Calculated values of extinction coefficient at 589 nm, refractive index at 193 nm, reflectance at 589 nm and band gap for crystals that contain oxygen

For 8 crystals that contain oxygen, the extinction coefficient at 589 nm, refractive index at 193 nm, reflectance at 589 nm and band gap were calculated with TPSS using VASP 6.6.1. The results are given in the table below. Prior to these calculations, the structures were relaxed with r2SCAN.

| crystal | structure | extinction coefficient at 589 nm | refractive index at 193 nm | reflectance at 589 nm (%) | band gap (eV) |
|---|---|---|---|---|---|
| Ta2ZnO6 | P4_2/mnm | 0.00 | 1.6 | 18 | 3.0 |
| TiO2 | Pbca | 0.00 | 2.3 | 24 | 2.4 |
| GeO2 | Pbca | 0.00 | 2.3 | 12 | 2.3 |
| In2O3 | R-3c | 0.21 | 2.1 | 17 | 1.3 |
| WO2 | Pbca | 1.21 | 1.7 | 30 | 0.0 |
| NbO2 | Pbca | 1.91 | 1.7 | 37 | 0.0 |
| RuO2 | rutile | 1.41 | 2.2 | 48 | 0.0 |
| VInO3 | R3c | 0.32 | 2.1 | 19 | 0.0 |

A tendency was seen for the reflectance at 589 nm to be higher in crystals with a higher extinction coefficient at 589 nm. Compared with TiO2, In2O3 had a higher extinction coefficient at 589 nm (0.21 against 0.00) but a lower reflectance at 589 nm (17 % against 24 %), contrary to the trend. Among these crystals, the reflectance at 589 nm reached its maximum of 48 % for RuO2 and its minimum of 12 % for GeO2.